Crystals that contain sulfur: formation energies

For 13 crystals that contain sulfur, the table gives the formation energies as calculated in Quantum ESPRESSO at the rev-vdW-DF2 level. The mean atomic mass is not a calculated result. It follows directly from the formula.

| crystal | structure | formation energy (eV/atom) | mean atomic mass (u) |
|---|---|---|---|
| NbReTe3S | P3m1 | −0.201 | 115.7 |
| W2Se3S | R3m | −0.654 | 106.1 |
| Mo2TeS3 | P-3m1 | −0.773 | 69.3 |
| P2S3 | P2_1/c | −0.249 | 31.6 |
| Sn2Pb2Se3S | Pm | −0.541 | 115.1 |
| GeSnS2 | P1 | −0.470 | 63.9 |
| Pb4Sb2Te2S5 | R-3m | −0.489 | 114.4 |
| ZnPb5Se2S4 | Amm2 | −0.488 | 115.6 |
| GeSnS2 | Cc | −0.472 | 63.9 |
| ZrPdS4 | P2/m | −0.929 | 54.3 |
| HgS | rock salt | −0.109 | 116.3 |
| Ge8TeSe3S4 | Cm | −0.287 | 67.1 |
| ZrPtSe2S2 | P3m1 | −0.988 | 84.7 |

The formation energy is highest for HgS, at −0.109 eV/atom, and lowest for ZrPtSe2S2, at −0.988 eV/atom. The mean atomic mass does not follow the formation energy in any clear way here.